Summary of minimum direct gap, effective electron mass, formation energy and mean nearest-neighbour distance in crystals that contain arsenic

Below are minimum direct gap, effective electron mass, formation energy and mean nearest-neighbour distance of 12 crystals that contain arsenic, all computed with r2SCAN using VASP 6.6.1.

| crystal | minimum direct gap (eV) | electron mass (mₑ) | formation energy (eV/atom) | mean nearest-neighbour distance (Å) |
|---|---|---|---|---|
| Li3InMo2As2O14 (P-1) | 3.32 | 3.72 | −1.9684 | 1.79 |
| Ca3AsCl3 (Pm-3m) | 2.19 | 0.46 | −2.3027 | 2.87 |
| NaMg4As2P (P4/mmm) | 1.55 | 0.40 | −0.6984 | 2.73 |
| BaMg2AsP (P4mm) | 1.63 | 0.38 | −1.0510 | 2.68 |
| Al4CdAs4Te (R3m) | 1.25 | 0.34 | −0.5519 | 2.50 |
| As3N5 (Imm2) | 2.09 | 0.26 | 0.5914 | 1.81 |
| Ca8Bi3AsO2 (Amm2) | 1.60 | 0.26 | −1.7890 | 2.67 |
| TiIrAs (half-Heusler) | 1.12 | 0.24 | −0.9879 | 2.56 |
| Al8Sb6AsP (Amm2) | 1.06 | 0.24 | −0.3316 | 2.55 |
| MgSnAsP (I2_12_12_1) | 1.37 | 0.13 | −0.4131 | 2.56 |
| Ga3AlAs4 (P3m1) | 1.08 | 0.08 | −0.4909 | 2.45 |
| AlGaIn3As3P2 (Cm) | 0.89 | 0.07 | −0.4420 | 2.47 |

Li3InMo2As2O14 shows the largest effective electron mass here (3.72 mₑ), while AlGaIn3As3P2 shows the smallest (0.07 mₑ). Broadly, a crystal with a larger minimum direct gap also has a larger effective electron mass. This does not hold for As3N5 and NaMg4As2P. Although As3N5 has the larger minimum direct gap (2.09 eV against 1.55 eV), its effective electron mass of 0.26 mₑ is smaller than the 0.40 mₑ of NaMg4As2P.